The table below lists the lattice parameter b and Drude plasma energy of 11 crystals of space group Pmmn, all calculated with PBEsol in VASP 6.6.1.

\begin{tabular}{lrr}
\hline
crystal & b (Å) & Drude plasma energy (eV) \\
\hline
CuPt & 3.772 & 5.531 \\
NiPt & 3.688 & 6.094 \\
CoCu & 3.479 & 5.937 \\
NiPd & 3.591 & 6.099 \\
CuAg & 4.457 & 8.655 \\
RhIr & 3.805 & 8.820 \\
PdIr & 3.828 & 6.012 \\
CuRh & 3.672 & 5.081 \\
AlCu & 3.646 & 6.664 \\
RuB2 & 4.627 & 3.607 \\
RuC2 & 4.332 & 4.591 \\
\hline
\end{tabular}

Knowing the lattice parameter b of a crystal in this table tells us little about its Drude plasma energy. Although CuPt and RhIr share practically the same lattice parameter b (3.772 Å, 3.805 Å), their Drude plasma energies of 5.531 eV and 8.820 eV are clearly apart. Looking down the Drude plasma energy column, the values run from 3.607 eV for RuB2 up to 8.820 eV for RhIr.